This table lists lattice parameter a, formation energy and density for 7 crystals of space group Pm-3m that contain silicon. All values were calculated with PBE in Quantum ESPRESSO 7.5. Compared with measurement, PBE usually gives slightly larger volumes. This makes the densities slightly smaller.

| crystal | a (Å) | formation energy (eV/atom) | density (g/cm³) |
|---|---|---|---|
| ZnNi3Si | 4.19 | 0.287 | 6.106 |
| Cd3SiO | 4.61 | 0.081 | 6.470 |
| Nb4Si3C | 5.00 | −0.045 | 6.217 |
| CoNi3Si8 | 5.41 | −0.396 | 4.821 |
| Co3RuSi8 | 5.44 | −0.384 | 5.186 |
| NiRu3Si8 | 5.61 | −0.300 | 5.515 |
| La3InSi | 5.70 | −0.253 | 5.019 |

- A higher density tends to go with a higher formation energy.
- Compare Cd3SiO with ZnNi3Si. The density of Cd3SiO, 6.470 g/cm³, is higher than the 6.106 g/cm³ of ZnNi3Si. The formation energy of Cd3SiO, 0.081 eV/atom, is lower than the 0.287 eV/atom of ZnNi3Si. This goes against the tendency.
- The formation energy ranges from −0.396 eV/atom for CoNi3Si8 to 0.287 eV/atom for ZnNi3Si.